Calculated Fermi velocity and volume per atom for crystals of the CsCl type

The table lists the Fermi velocity and volume per atom of 8 crystals of the CsCl type, calculated with PW91 in GPAW. Unlike the other columns, the mean atomic mass comes from the formula alone.

```
crystal,mean atomic mass (u),mean Fermi velocity (×10⁵ m/s),volume per atom (Å³)
TiCo,53.4,3.322,13.2
TiNi,53.3,3.389,13.6
TiRu,74.5,6.986,14.6
TiPd,77.1,3.527,16.0
TiPt,121.5,3.889,16.1
GaTe,98.7,8.498,25.2
LaZn,102.1,4.063,26.5
HgTe,164.1,7.298,27.6
```

The volume per atom of HgTe is the largest in the table, at 27.6 Å³, and that of TiCo the smallest, at 13.2 Å³. The volume per atom and the mean atomic mass broadly move together: crystals with a larger volume per atom generally have a higher mean atomic mass. TiNi and TiCo run against this: TiNi has the larger volume per atom (13.6 Å³ against 13.2 Å³), yet its mean atomic mass is lower, 53.3 u against 53.4 u. Averaged over the 5 crystals that contain titanium, the volume per atom is 14.7 Å³. The remaining crystals average 26.4 Å³. The volume per atom climbs steadily down the group: TiNi 13.6 Å³, TiPd 16.0 Å³, TiPt 16.1 Å³.